Below are calculated values of density of states near the Fermi level and distance to the site's neighbours for 7 point defects in crystals that contain silver. The calculations used r2SCAN in VASP.

| crystal | crystal structure | defect | DOS within 0.4 eV of the Fermi level (states/eV per atom) | mean distance to neighbours (Å) |
|---|---|---|---|---|
| CsAgF3 | I4/mcm | 16.7% O | 0.613 | 1.9948 |
| Al3Cu4Ag3 | P3m1 | 25% Pt | 0.282 | 2.7932 |
| AgPt | R-3m | 12.5% Li | 0.398 | 2.7986 |
| Ag | P6_3/mmc | 25% Pt | 0.326 | 2.8525 |
| AlAg4 | R-3m | 6.25% In | 0.280 | 2.9268 |
| Ag3Sb | Pmm2 | 16.7% Mg | 0.285 | 3.0316 |
| SrAg4Sb2 | R-3m | 25% Cd | 0.219 | 3.1793 |

In this table, the distance to the site's neighbours tends to be smaller where the density of states near the Fermi level is higher. Ag with 25% Pt and Al3Cu4Ag3 with 25% Pt do not fit the tendency. The density of states near the Fermi level is 0.326 states/eV per atom for Ag with 25% Pt and 0.282 states/eV per atom for Al3Cu4Ag3 with 25% Pt. The distance to the site's neighbours is 2.8525 Å for Ag with 25% Pt and 2.7932 Å for Al3Cu4Ag3 with 25% Pt, so the distance to the site's neighbours of Ag with 25% Pt is larger. The highest density of states near the Fermi level here is 0.613 states/eV per atom, for CsAgF3 with 16.7% O. The lowest is 0.219 states/eV per atom, for SrAg4Sb2 with 25% Cd.